Listed here are 8 crystals that contain silver together with their product of resistivity and mean free path, transverse speed of sound and Drude plasma energy. The calculations used PBEsol as implemented in the unnamed plane-wave code.

```
crystal   structure  resistivity × mean free path (×10⁻¹⁶ Ω m²)  transverse speed of sound (km/s)  Drude plasma energy (eV)
Sc3AgN        Pm-3m                                      11.075                             2.888                       2.3
Al3Co2Ag     P4/mmm                                      12.339                             3.197                       4.4
ZrAlCuAg       P4mm                                      10.249                             2.383                       5.0
Al2CuAg        P3m1                                      11.135                             2.209                       6.8
Cu2AgPt        P4mm                                       9.057                             1.947                       6.8
AgRhIr2        P3m1                                       5.887                             2.559                       7.1
MgAg      CsCl type                                       9.116                             2.258                       8.5
CuAg           Pmmn                                       7.780                             1.860                       8.6
```

Crystals with a higher transverse speed of sound mostly have a lower Drude plasma energy. The trend does not hold for MgAg and Cu2AgPt. Although the transverse speed of sound of MgAg is higher (2.258 km/s versus 1.947 km/s), its Drude plasma energy is higher (8.5 eV versus 6.8 eV). The highest transverse speed of sound in the table belongs to Al3Co2Ag, at 3.197 km/s, and the lowest to CuAg, at 1.860 km/s.